For this exercise we computed the ionisation energy and band gap of 8 films that contain gallium with revPBE+D3(BJ), using CP2K, and collected the results in the following table. Before these calculations, all structures were relaxed with a different method, PBEsol.

```
crystal            crystal structure                     film  ionisation energy (eV)  band gap (eV)
Ga2Se3(010)                        –  12 Å, Se at the surface                   5.267          1.344
AlGaBP3(010)                    Imm2                    7.2 Å                   4.958          0.259
GaAlAs2(11-20)                   R3m                   10.1 Å                   5.071          0.797
InGaZnO4(11-20)                  R3m                    6.6 Å                   6.223          1.726
GaAlP2(010)                   Pmc2_1                   13.3 Å                   5.399          1.724
GaIn3AsN3(11-20)                P3m1                    5.4 Å                   4.689          0.177
Ga2InN3(100)                  Cmc2_1                    9.9 Å                   5.990          1.345
AlGa2In2P5(11-20)                R3m                    6.0 Å                   5.334          0.591
```

- Crystals with a larger band gap tend to have a higher ionisation energy as well.
- You can see an exception in Ga2Se3(010) and AlGa2In2P5(11-20): Ga2Se3(010) has the larger band gap of the two, 1.344 eV compared with 0.591 eV, and still its ionisation energy (5.267 eV) is lower than that of AlGa2In2P5(11-20) (5.334 eV).
- The band gap ranges from 0.177 eV for GaIn3AsN3(11-20) up to 1.726 eV for InGaZnO4(11-20).